Here are volume per atom, lattice parameter c and density for 11 crystals of the NiAs type. The calculations used SevenNet-0 and were carried out in SevenNet.

```
crystal  volume per atom (Å³)   c (Å)  density (g/cm³)
PtPb                   23.052  5.6165             14.5
IrSn                   20.070  5.6478             12.9
PtSn                   20.928  5.5288             12.4
PtGe                   17.874  5.4381             12.4
MnBi                   23.188  5.7441              9.4
MnAs                   15.672  5.3643              6.9
ZrAs                   20.791  6.8610              6.6
GeSn                   25.433  7.0569              6.2
LaAs                   30.022  7.6183              5.9
MnP                    13.298  5.1013              5.4
MgTe                   26.988  7.0273              4.7
```

The volume per atom ranges from 13.298 Å³ for MnP to 30.022 Å³ for LaAs. Where the volume per atom is larger, the lattice parameter c is usually larger too.

PtPb and ZrAs run against this tendency. The volume per atom of PtPb is larger, at 23.052 Å³ against 20.791 Å³. Yet its lattice parameter c is smaller, at 5.6165 Å against 6.8610 Å. PtSn and IrSn likewise break the pattern. The volume per atom is larger for PtSn (20.928 Å³) than for IrSn (20.070 Å³). The lattice parameter c of PtSn (5.5288 Å) is still smaller than that of IrSn (5.6478 Å). PtSn and ZrAs share almost the same volume per atom: 20.928 Å³ against 20.791 Å³. Their lattice parameter c differs clearly: 5.5288 Å against 6.8610 Å. The mean volume per atom is 17.386 Å³ for the 3 crystals that contain manganese. For the remaining crystals it is 23.145 Å³. In PtGe 17.874 Å³, PtSn 20.928 Å³, PtPb 23.052 Å³, one element goes down its group of the periodic table. The volume per atom increases steadily along the series.